# Substitution energy and gap between filled and empty levels of lanthanum-doped crystals

The substitution energy and gap between filled and empty levels shown below were not measured but calculated, with r2SCAN+D3(BJ) in the unnamed plane-wave code, for 7 lanthanum-doped crystals.

```
crystal    crystal structure                      defect  substitution energy (eV)  gap between filled and empty levels (eV)
HfSe2              CdI2 type  La-doped, cell of 27 atoms                       0.4                                     0.000
ScNbO4                  P2/c  La-doped, cell of 24 atoms                       0.6                                     3.946
SrCaTi2O6              I-42m  La-doped, cell of 40 atoms                      -1.1                                     0.000
SrO2                    Cmcm  La-doped, cell of 36 atoms                      -1.9                                     1.658
MgZn2O3                 Pmm2  La-doped, cell of 48 atoms                       0.1                                     0.000
YCuO2                   R-3m  La-doped, cell of 28 atoms                       0.6                                     2.903
ThBaBr6                 Pmma  La-doped, cell of 32 atoms                       1.2                                     0.000
```

If we sort the table by substitution energy, La-doped ThBaBr6 comes out on top with 1.2 eV, and La-doped SrO2 sits at the bottom with -1.9 eV. The substitution energy and the gap between filled and empty levels do not seem to follow each other in any clear way for the crystals listed.